We consider here 8 bismuth-doped crystals, whose change in volume per atom and distance to the site's neighbours were computed with r2SCAN in VASP 6.6.1 and are listed in the table that follows.

```
crystal,crystal structure,defect,change in volume (%),mean distance to neighbours (Å)
MgZnCdTe3,P3m1,"Bi-doped, cell of 36 atoms",0.24,2.834
Mg2Cd2Te3Se,R3m,"Bi-doped, cell of 32 atoms",0.35,2.848
Ca2Nb2O7,Fd-3m,"Bi-doped, cell of 44 atoms",0.58,2.273
CdSnP2,I-42d,"Bi-doped, cell of 32 atoms",1.46,2.688
Zr3SiO8,Cmmm,"Bi-doped, cell of 24 atoms",2.17,2.229
WO3,P-42_1m,"Bi-doped, cell of 32 atoms",2.46,2.039
Ge3N4,P6_3/m,"Bi-doped, cell of 28 atoms",4.07,2.143
MnRh2O4,spinel,"Bi-doped, cell of 28 atoms",4.12,2.216
```

The distance to the site's neighbours ranges from 2.039 Å for Bi-doped WO3 to 2.848 Å for Bi-doped Mg2Cd2Te3Se. Taken as a whole, the table shows the distance to the site's neighbours decreasing as the change in volume per atom increases, albeit not in every case. Compare Bi-doped MnRh2O4 with Bi-doped WO3. With 4.12 % against 2.46 %, Bi-doped MnRh2O4 has a larger change in volume per atom, yet its distance to the site's neighbours of 2.216 Å is larger than the 2.039 Å of Bi-doped WO3.